For this table I ran GPAW with r2SCAN on 13 crystals that contain sodium and took their formation energy and band gap from the output. The column with the mean atomic mass is taken from the formula, not from the calculations.

| crystal | structure | mean atomic mass (u) | formation energy (eV/atom) | band gap (eV) |
|---|---|---|---|---|
| Na2HgSn | F-43m | 91 | -0.2566 | 0.000 |
| NaAuCl2 | P4/mmm | 73 | -1.0151 | 0.000 |
| NaCu4S4 | P-3m1 | 45 | -0.4942 | 0.000 |
| Na4Li8Hg3Pb | Pm-3m | 60 | -0.2245 | 0.000 |
| NaTaAs2 | R-3m | 88 | -0.5338 | 0.000 |
| NaBiTe2 | P4/mmm | 122 | -0.5131 | 0.000 |
| Na3TiCo2O6 | C2/m | 28 | -1.9837 | 0.385 |
| NaAgSe | P4/mmm | 70 | -0.6579 | 0.403 |
| NaLiTa2Se6 | Amm2 | 87 | -0.8512 | 1.225 |
| NaPCO | R3m | 20 | -0.5800 | 2.905 |
| NaHfNbPbO6 | F-43m | 60 | -2.7239 | 3.095 |
| NaNbO3 | R3c | 33 | -2.7677 | 3.333 |
| NaLaZr2O6 | Pmma | 44 | -3.4782 | 4.219 |

Among the 5 crystals that contain oxygen, the mean band gap is 2.787 eV, compared with 0.204 eV for the remaining ones. Where the formation energy is higher, the band gap is mostly smaller. One case that goes against this is NaPCO and NaAuCl2: NaPCO has the higher formation energy of the two (-0.5800 eV/atom against -1.0151 eV/atom), yet its band gap of 2.905 eV is larger than the 0.000 eV of NaAuCl2. NaLiTa2Se6 is another exception: its formation energy is higher than that of Na3TiCo2O6 (-0.8512 eV/atom against -1.9837 eV/atom), yet its band gap is larger (1.225 eV against 0.385 eV).